# Table of density and elastic constant C12 for crystals of three elements

The table covers 9 crystals of three elements. Their density and elastic constant C12 were obtained from calculations with PET-OMat-S in UPET 0.3.1.

| crystal | structure | density (g/cm³) | C12 (GPa) |
|---|---|---|---|
| Ni2CuPt | P3m1 | 12.4 | 149 |
| InAlN2 | R-3m | 6.6 | 126 |
| LuCd2Pt | P4/mmm | 11.8 | 117 |
| TaTlPt | half-Heusler | 15.3 | 117 |
| Ni3Ag3Sn2 | R3m | 9.5 | 106 |
| Cd3Cu7Ag2 | P-4m2 | 9.2 | 96 |
| YZn2Si2 | P-3m1 | 4.7 | 41 |
| ScFeTe3 | cubic perovskite | 6.0 | 40 |
| Al3SbAs2 | P3m1 | 3.8 | 35 |

Where the elastic constant C12 is higher, the density is usually higher too. The trend does not hold for InAlN2 compared with Ni3Ag3Sn2. With an elastic constant C12 of 126 GPa against 106 GPa, InAlN2 still has the lower density, 6.6 g/cm³ against 9.5 g/cm³. Crystals that contain platinum, 3 in total, average 13.2 g/cm³ in density. The remaining crystals average 6.6 g/cm³.